## The minimum direct gap and effective hole mass of crystals that contain sulfur

For 8 crystals that contain sulfur, the minimum direct gap and effective hole mass were calculated with GFN1-xTB using tblite 0.8.0 and are given below. Before the calculations, each crystal structure was relaxed with PBE+D3(BJ). The mean atomic mass requires no calculation, as the formula determines it.

```
crystal    structure  mean atomic mass (u)  minimum direct gap (eV)  hole mass (mₑ)
W2MoSeS5          Cm                  78.1                     2.10           1.072
WMoS4           C2/m                  68.0                     2.09           1.058
W4SeS7            Cm                  86.6                     1.96           1.121
W3MoS8          Imm2                  75.3                     1.78           1.014
Mo2SeS3         C2/m                  61.2                     1.73           1.307
W4Se7S            Cm                 110.0                     1.58           1.155
WMoSe3S           Cm                  91.5                     1.49           1.407
NbReMo2S8       Imm2                  60.6                     1.03           3.158
```

The largest minimum direct gap belongs to W2MoSeS5 (2.10 eV), the smallest to NbReMo2S8 (1.03 eV). In most cases, the minimum direct gap is smaller where the effective hole mass is larger. W2MoSeS5 departs from this trend: its effective hole mass of 1.072 mₑ exceeds the 1.014 mₑ of W3MoS8, yet its minimum direct gap of 2.10 eV is larger than the 1.78 eV of W3MoS8.